### Films that contain oxygen compared by surface energy and mean nearest-neighbour distance

We report here the surface energy and mean nearest-neighbour distance of 13 films that contain oxygen. Each value comes from a PET-MAD-S 1.6 calculation run in UPET.

```
crystal           crystal structure    film  surface energy (J/m²)  mean nearest-neighbour distance (Å)
TiWO4(010)                     Cmmm   6.9 Å                   0.94                               1.9280
Li2SnO3(100)                 Cmc2_1   5.0 Å                   0.73                               1.8875
MgZnO2(100)                  Pmn2_1   8.2 Å                   1.35                               1.9174
Sn3PbO8(010)                   Cmmm   3.5 Å                   1.50                               2.0320
BaO2(001)                    I4/mmm  10.4 Å                   0.35                               1.8763
SiO2(0001)                   P3_121   7.3 Å                   2.54                               1.5777
In2O3(0001)                    R-3c   9.8 Å                   1.39                               2.0771
TiWO5(100)                   Pmn2_1   7.6 Å                   0.52                               1.7741
NbVO5(010)                       Cm   5.6 Å                   0.55                               1.7307
La2O3(0001)                   P-3m1   5.9 Å                   0.83                               2.4211
TaWO4(100)                     Cmmm  10.5 Å                   1.70                               1.9576
HfSiO4(110)                I4_1/amd   7.0 Å                   1.53                               1.7152
ScAl2GaO6(10-10)              P-3m1  10.9 Å                   1.35                               1.8714
```

- At the upper end of the mean nearest-neighbour distance column stands La2O3(0001) with 2.4211 Å. At the lower end stands SiO2(0001) with 1.5777 Å.
- Comparing the mean nearest-neighbour distance with the surface energy across the table reveals no consistent pattern.
- A similar mean nearest-neighbour distance does not imply a similar surface energy here. For NbVO5(010) the mean nearest-neighbour distance is 1.7307 Å and the surface energy 0.55 J/m², for HfSiO4(110) the mean nearest-neighbour distance is 1.7152 Å and the surface energy 1.53 J/m².